Computed distance to the site's neighbours and change in volume per atom for a set of point defects in crystals that contain nickel

The distance to the site's neighbours and change in volume per atom given below for 15 point defects in crystals that contain nickel were obtained from EAM calculations performed with LAMMPS 22 Jul 2025.

| crystal | crystal structure | defect | mean distance to neighbours (Å) | change in volume (%) |
|---|---|---|---|---|
| Co3Ni2Pt3 | R3m | 8.33% Cu | 2.64 | −1.34 |
| Fe3Co2Ni | P-3m1 | Pt-doped, cell of 36 atoms | 2.49 | −0.09 |
| FeNiPt | P3m1 | 25% Co, −1% biaxial strain in the (0001) plane | 2.59 | −0.05 |
| CoNiPd2 | P4/mmm | 12.5% Cu | 2.66 | 0.14 |
| CoNiCu | P3m1 | 11.1% Fe | 2.51 | 0.25 |
| FeCoNi | I4mm | Pt-doped, cell of 27 atoms | 2.53 | 0.35 |
| Fe3Ni2 | P4/mmm | 12.5% Pt | 2.55 | 0.56 |
| ZrNi2 | cubic Laves | 25% Fe | 2.43 | 0.64 |
| Fe4Co3Ni | P4/mmm | 16.7% Cu | 2.48 | 0.88 |
| NiCu6Pt | P4/mmm | Au-doped, cell of 32 atoms | 2.59 | 1.32 |
| AlNi | R-3m | 12.5% Co | 2.60 | 1.38 |
| FeCoNiPt | Pmmm | 12.5% Pd | 2.61 | 1.46 |
| FeNi | P4/mmm | Au-doped, cell of 32 atoms | 2.58 | 1.48 |
| Ni2Pd | I4/mmm | Au-doped, cell of 27 atoms | 2.63 | 1.94 |
| FeNi6Pt | P4/mmm | 8.33% Au | 2.60 | 3.71 |

CoNiPd2 with 12.5% Cu shows the largest distance to the site's neighbours of all entries, 2.66 Å. At the other end of the range lies ZrNi2 with 25% Fe, with 2.43 Å. Within this set, the distance to the site's neighbours shows no systematic dependence on the change in volume per atom.